**Crystals that contain beryllium compared by density and volume per atom**

Below are density and volume per atom of 15 crystals that contain beryllium. None of the values is measured. They were computed in UPET 0.3.1 with PET-OMat-S. Mean atomic mass is derived from the formula. It is not an output of the calculations.

```
crystal	structure	density (g/cm³)	mean atomic mass (u)	volume per atom (Å³)
BeO	zinc blende	2.9	13	7.06
MnBe2	P6_3/mmc	4.8	24	8.42
BeSiN2	P3m1	3.2	16	8.56
Be3Cu	C2/m	4.3	23	8.79
Be2Os	P6_3/mmc	11.8	69	9.73
Zn3BeO4	I-42m	5.2	34	10.77
KBe2BO3F2	R32	2.3	17	12.47
BeF2	P6_222	2.1	16	12.61
LiBe2AgP2	P4mm	3.9	32	13.75
Be4TeSe3	P-43m	4.5	50	18.67
NaBeAs	P6_3/mmc	3.1	36	19.16
Be3BiSb	Pmm2	6.0	72	19.95
BeMoO4	F-43m	2.3	28	20.00
Mg3ZnBe2Cd2S8	P2	3.2	40	20.94
ZnBeCd2Se4	Pmm2	5.2	77	24.76
```

The volume per atom spans from 7.06 Å³ for BeO to 24.76 Å³ for ZnBeCd2Se4. The mean atomic mass and the volume per atom tend to rise together. Crystals with a higher mean atomic mass mostly have a larger volume per atom.

Not every pair fits. For Be2Os, the mean atomic mass is 69 u, higher than the 28 u of BeMoO4. Its volume per atom of 9.73 Å³ is smaller than the 20.00 Å³ of BeMoO4. Another departure involves MnBe2 and BeF2. With 24 u, MnBe2 exceeds the 16 u of BeF2 in mean atomic mass. The volume per atom of MnBe2 still does not follow. At 8.42 Å³, it is smaller than the 12.61 Å³ of BeF2. Split the table by whether the crystals contain zinc. The 3 that do average 18.82 Å³ in volume per atom. The rest average 13.26 Å³.